Here are 13 crystals that contain tin with their effective hole mass, volume per atom, elastic constant C33 and effective electron mass, calculated with r2SCAN using the unnamed code.

<table>
<tr><th>crystal</th><th>structure</th><th>hole mass (mₑ)</th><th>volume per atom (Å³)</th><th>C33 (GPa)</th><th>electron mass (mₑ)</th></tr>
<tr><td>Si4Ge5Sn</td><td>I-4m2</td><td>0.1</td><td>22.6</td><td>135</td><td>0.286</td></tr>
<tr><td>RbKSn2O3</td><td>R-3m</td><td>0.2</td><td>22.4</td><td>43</td><td>0.308</td></tr>
<tr><td>Si11Sn</td><td>R3</td><td>0.2</td><td>21.2</td><td>210</td><td>0.274</td></tr>
<tr><td>Si13Sn</td><td>R3</td><td>0.2</td><td>21.0</td><td>193</td><td>0.262</td></tr>
<tr><td>Sn2PbO4</td><td>P4_2/mbc</td><td>1.0</td><td>17.9</td><td>129</td><td>0.284</td></tr>
<tr><td>Si2SnC</td><td>P31m</td><td>0.3</td><td>17.4</td><td>243</td><td>0.356</td></tr>
<tr><td>Ba2ZrSnO6</td><td>P4/mmm</td><td>1.4</td><td>14.5</td><td>309</td><td>0.328</td></tr>
<tr><td>CdSnO3</td><td>R3c</td><td>2.2</td><td>12.4</td><td>215</td><td>0.189</td></tr>
<tr><td>Mg2SiSnN4</td><td>I-4</td><td>1.1</td><td>12.2</td><td>200</td><td>0.276</td></tr>
<tr><td>Si4SnC5</td><td>I-4m2</td><td>0.5</td><td>11.3</td><td>361</td><td>0.295</td></tr>
<tr><td>MgSnO3</td><td>R-3</td><td>1.8</td><td>11.3</td><td>247</td><td>0.319</td></tr>
<tr><td>Si5SnC6</td><td>P3m1</td><td>0.6</td><td>11.2</td><td>524</td><td>0.416</td></tr>
<tr><td>HfSi2SnO8</td><td>I-4m2</td><td>2.3</td><td>10.7</td><td>480</td><td>0.447</td></tr>
</table>

Where the volume per atom is larger, the elastic constant C33 tends to be lower. Si2SnC and Mg2SiSnN4 go the other way. The volume per atom is 17.4 Å³ for Si2SnC and 12.2 Å³ for Mg2SiSnN4, so larger for Si2SnC, but the elastic constant C33 of Si2SnC is higher, 243 GPa against 200 GPa. The same goes for Si11Sn compared with Sn2PbO4. Its volume per atom is larger, 21.2 Å³ versus 17.9 Å³, but its elastic constant C33, at 210 GPa, is higher than the 129 GPa of Sn2PbO4. Take MgSnO3 and Si5SnC6. Their volume per atom is almost equal (11.3 Å³ against 11.2 Å³), while their elastic constant C33 differs clearly (247 GPa against 524 GPa).